Band gaps computed for crystals of space group Cmmm that contain oxygen

Calculations with mBJ in VASP give the band gaps of the 10 crystals of space group Cmmm that contain oxygen shown in the table. The crystal structures were relaxed beforehand with r2SCAN. Note on the columns: the mean atomic mass is obtained from the formula, not from the calculations.

```
crystal     mean atomic mass (u)  band gap (eV)
ScNbO4                     33.64           2.95
GeSnO4                     42.56           2.96
TiSi3O8                    21.68           3.14
Sr3HfTi2O9                 45.41           3.21
TaAlO4                     45.32           3.28
Ba2Cl2O                    72.31           4.12
ZrHfO4                     55.62           4.61
Sr2Cl2O                    52.43           4.74
Ca2Cl2O                    33.41           4.78
Si3GeO8                    23.74           5.74
```

At one end of the band gap range stands Si3GeO8 with 5.74 eV. At the other end stands ScNbO4 with 2.95 eV. Knowing the band gap of a crystal in this table says little about its mean atomic mass.